### Calculated volumes per atom of crystals of two elements

Scope: 16 crystals of two elements. Quantities: volumes per atom. Method: PBEsol, run in SIESTA. Unlike the other columns, the mean atomic mass is fixed by the formula alone.

| crystal | mean atomic mass (u) | volume per atom (Å³) |
|---|---|---|
| Cu2O3 (Pn-3m) | 35.02 | 10.0 |
| NiO (rock salt) | 37.35 | 8.7 |
| BAs (R-3m) | 42.87 | 14.1 |
| Sn3N4 (I-43d) | 58.88 | 14.6 |
| AlRh (CsCl type) | 64.95 | 13.2 |
| Zr3C (P6_322) | 71.42 | 18.5 |
| Y4O (Pm-3m) | 74.32 | 23.3 |
| MgZr3 (Cu3Au type) | 74.49 | 21.7 |
| PbF2 (fluorite) | 81.73 | 17.2 |
| SnSe (rock salt) | 98.84 | 27.0 |
| Hf3As4 (I-43d) | 119.31 | 18.7 |
| In3Pt2 (P-3m1) | 146.92 | 20.1 |
| AgPt (P4/mmm) | 151.48 | 15.8 |
| AgBi (rock salt) | 158.43 | 25.4 |
| Hf6Ta (I4/mmm) | 178.84 | 21.0 |
| SnPb3 (I-42d) | 185.08 | 30.7 |

As a rule, the volume per atom is larger for the crystals whose mean atomic mass is higher. One exception is AgPt against Y4O: AgPt has the higher mean atomic mass (151.48 u against 74.32 u), yet its volume per atom is smaller (15.8 Å³ against 23.3 Å³).

Likewise, Hf6Ta and SnSe do not follow the tendency: although the mean atomic mass of Hf6Ta (178.84 u) is higher than that of SnSe (98.84 u), the volume per atom of Hf6Ta (21.0 Å³) is smaller than that of SnSe (27.0 Å³). The 3 crystals that contain tin have a mean volume per atom of 24.1 Å³. The others average 17.5 Å³.